# Calculated maximum shift of a host atom and outward shift of the neighbours of germanium vacancies

The table below lists the maximum shift of a host atom and outward shift of the neighbours of 9 germanium vacancies, and every value in it was calculated with Tersoff in LAMMPS.

| crystal | crystal structure | defect | max. shift of a host atom (Å) | mean outward shift of neighbours (Å) |
|---|---|---|---|---|
| Ge | P4_32_12 | Ge vacancy (site 2 of 2), cell of 23 atoms | 1.13 | 0.374 |
| Si6Ge | R3m | Ge vacancy (site 1 of 2), cell of 41 atoms | 0.63 | −0.150 |
| Si7Ge3 | R3m | Ge vacancy (site 3 of 3), cell of 29 atoms | 0.54 | −0.155 |
| Si11Ge | P3m1 | Ge vacancy, cell of 47 atoms | 0.23 | 0.137 |
| Si7Ge5 | Cm | Ge vacancy (site 4 of 5), cell of 23 atoms | 0.22 | 0.103 |
| SiGe | Cm | Ge vacancy (next to 1 Ge and 3 Si), cell of 35 atoms | 0.21 | 0.172 |
| Si3Ge5 | Cm | Ge vacancy (site 2 of 5), cell of 31 atoms | 0.16 | 0.101 |
| SiGe11 | Cm | Ge vacancy (site 11 of 11), cell of 23 atoms | 0.14 | 0.096 |
| Si3Ge7 | R3m | Ge vacancy (site 5 of 7), cell of 29 atoms | 0.11 | 0.094 |

Reading down the column, we find that the maximum shift of a host atom is largest for the Ge vacancy in Ge, at 1.13 Å, and smallest for the Ge vacancy in Si3Ge7, at 0.11 Å. For these crystals, the maximum shift of a host atom varies without any clear link to the outward shift of the neighbours.